## Calculated band gaps for crystals that contain oxygen

For 20 crystals that contain oxygen, the table gives the band gaps as calculated with rev-vdW-DF2+U in VASP. The structures come from an earlier relaxation with PBE. We obtain the mean atomic mass from the formula alone, not from the calculations.

\begin{tabular}{lrr}
\hline
crystal & mean atomic mass (u) & band gap (eV) \\
\hline
Sc2TiSiO7 (Cm) & 25.3 & 4.145 \\
TiV3O8 (Cmmm) & 27.4 & 0.000 \\
Sc2CrFeO6 (R3) & 29.4 & 1.976 \\
Sc2MnFeO6 (R3) & 29.7 & 0.000 \\
Sc2FeNiO6 (R3) & 30.0 & 0.000 \\
Sc2FeCoO6 (R3) & 30.1 & 1.486 \\
Ni3SO6 (R3) & 30.4 & 1.699 \\
NbV3O8 (Cmmm) & 31.1 & 0.000 \\
Zr3TiO8 (Amm2) & 37.5 & 3.034 \\
TaV3O8 (Cmmm) & 38.5 & 0.000 \\
Zr3GeO8 (Amm2) & 39.5 & 2.530 \\
Sr3ZrTi2O9 (P4/mmm) & 39.6 & 2.298 \\
Sr3Ti2NbO9 (P4/mmm) & 39.7 & 0.000 \\
Sr3HfTi2O9 (P4/mmm) & 45.4 & 2.296 \\
Sr3Ti2PbO9 (P4/mmm) & 47.3 & 0.636 \\
Zr3HfO8 (Amm2) & 48.3 & 4.114 \\
Ba2TaFeO6 (P4/mmm) & 60.7 & 0.220 \\
Sr2Ti2Sb2OF2 (I4/mmm) & 63.2 & 0.000 \\
ZrTi2Pb3O9 (Cmm2) & 63.5 & 2.470 \\
LuAgSO (I-4m2) & 82.7 & 0.000 \\
\hline
\end{tabular}

We see no clear link between the mean atomic mass and the band gap here.